Crystals that contain copper, elastic constant C11 and elastic constant C33

The table below lists 11 crystals that contain copper with their elastic constant C11 and elastic constant C33. All values were calculated with MACE-MPA-0 in MACE 0.3.16.

| crystal | C11 (GPa) | C33 (GPa) |
|---|---|---|
| Mn2In8CuAg (P422) | 76.4 | 76.2 |
| CuAuSn2 (P-6m2) | 90.2 | 118.4 |
| TiCu (NiAs type) | 97.1 | 143.1 |
| SrCu3AuSb2 (R3m) | 109.4 | 82.5 |
| CoCu2Ag3Sn2 (R3m) | 127.8 | 127.9 |
| ZnCd2CuO4 (P3m1) | 130.2 | 162.7 |
| KTiCuN2 (P-4m2) | 158.9 | 114.8 |
| AlCd2Cu5 (I4/mmm) | 178.7 | 130.9 |
| InNiCu (P3m1) | 203.5 | 158.1 |
| Al2Ni3Cu3 (R-3m) | 273.5 | 280.5 |
| HfTiAlCuO6 (R3) | 305.9 | 243.6 |

- The highest elastic constant C33 in the table belongs to Al2Ni3Cu3, with 280.5 GPa, and the lowest to Mn2In8CuAg, with 76.2 GPa.
- In most cases, the crystal with the higher elastic constant C11 also has the higher elastic constant C33.
- KTiCuN2 and TiCu go against this tendency. With an elastic constant C11 of 158.9 GPa, KTiCuN2 is above TiCu (97.1 GPa), while the elastic constant C33 of KTiCuN2, 114.8 GPa, is lower than that of TiCu, 143.1 GPa.
- SrCu3AuSb2 and CuAuSn2 form a further exception: SrCu3AuSb2 has the higher elastic constant C11 of the two (109.4 GPa against 90.2 GPa), but its elastic constant C33 is lower than that of CuAuSn2 (82.5 GPa against 118.4 GPa).
- If you take only the 3 crystals that contain aluminium, the mean elastic constant C33 is 218.3 GPa, compared with 123.0 GPa for the rest.